Calculated mean nearest-neighbour distance, formation energy and density of crystals of two elements

The mean nearest-neighbour distance, formation energy and density of 11 crystals of two elements were computed with PET-OMat-S in UPET. The table collects the results. The column for mean atomic mass is derived from the formula alone.

```
crystal           mean nearest-neighbour distance (Å)  formation energy (eV/atom)  mean atomic mass (u)  density (g/cm³)
NiGe2 (fluorite)                                 2.48                      -0.172                 67.98            7.215
ReP2 (P6_3/mmc)                                  2.39                       0.225                 82.72            8.631
MnN (rock salt)                                  2.03                      -0.279                 34.47            6.830
Fe4Ni (I4/mmm)                                   2.46                       0.025                 56.41            8.102
Fe3Re (P6_3/mmc)                                 2.50                      -0.018                 88.44           12.822
Cu3Au2 (C2/m)                                    2.63                      -0.029                116.92           13.508
SrS3 (Aea2)                                      2.32                      -1.029                 45.95            2.956
SnC (rock salt)                                  2.39                       1.228                 65.36            7.910
As3N5 (Imm2)                                     1.84                       0.699                 36.85            5.182
Ag3Rh (Cmmm)                                     2.80                       0.165                106.63           10.611
CuPt (Pmmn)                                      2.60                      -0.104                129.31           15.437
```

In this set, the formation energy does not follow the density in any clear way. SnC has the highest formation energy, at 1.228 eV/atom, and SrS3 the lowest, at -1.029 eV/atom.